**Calculated outward shift of the neighbours and maximum shift of a host atom of point defects in crystals that contain antimony**

This table holds calculated outward shift of the neighbours and maximum shift of a host atom of 17 point defects in crystals that contain antimony. Method: rVV10, program: unnamed code.

| crystal | crystal structure | defect | mean outward shift of neighbours (Å) | max. shift of a host atom (Å) |
|---|---|---|---|---|
| Bi2Sb2Te3Se3 | R3m | Sb vacancy (site 2 of 2), cell of 29 atoms | 0.002 | 0.113 |
| GeSb4Te7 | P-3m1 | Te-on-Sb antisite (site 2 of 2), cell of 36 atoms | 0.032 | 0.059 |
| GeSb2Te3Se | R3m | Sb vacancy (next to 6 Te), −1.5% biaxial strain in the (0001) plane, cell of 27 atoms | −0.085 | 0.463 |
| GeBi3SbSe7 | P3m1 | Ge-on-Se antisite (site 7 of 7), cell of 36 atoms | −0.099 | 0.120 |
| Ge2SnSb6Te9S3 | Cm | Te vacancy (site 6 of 6), cell of 41 atoms | −0.220 | 0.408 |
| GeSb2Se4 | R3m | Ge vacancy, cell of 27 atoms | −0.010 | 0.206 |
| YGeSbTe4 | – | Sb-on-Y antisite, sheet, cell of 28 atoms | 0.073 | 0.332 |
| In3GeSbSe7 | P3m1 | Se vacancy (site 4 of 7), cell of 35 atoms | 0.241 | 0.244 |
| ScGeSbTe4 | R3m | Te vacancy (next to 3 Sb and 3 Sc), cell of 27 atoms | −0.044 | 0.223 |
| MnSbS3 | R-3 | S-on-Sb antisite, cell of 30 atoms | −0.179 | 0.187 |
| SbAsS3 | C2/m | Sb vacancy, cell of 29 atoms | 0.115 | 0.837 |
| SbAsSe3 | Pnma | As vacancy, cell of 39 atoms | −0.153 | 0.552 |
| SbBr3O | C2/m | Br vacancy (site 3 of 3), cell of 29 atoms | −0.496 | 1.421 |
| Ga2GeSb2Te7 | P3m1 | Te vacancy (site 1 of 7), cell of 35 atoms | 0.040 | 0.156 |
| Ge2Sb2Te5 | P-3m1 | Te vacancy (next to 6 Ge), cell of 35 atoms | −0.049 | 0.171 |
| GeSb2Te2Se2 | – | Se vacancy (next to 3 Sb), sheet, cell of 27 atoms | −0.074 | 0.191 |
| GeSb2S4 | R3m | Sb vacancy (site 2 of 2), cell of 27 atoms | 0.109 | 0.505 |

The outward shift of the neighbours is largest for the Se vacancy in In3GeSbSe7, at 0.241 Å, and smallest for the Br vacancy in SbBr3O, at −0.496 Å. Between the maximum shift of a host atom and the outward shift of the neighbours of these crystals no clear connection appears.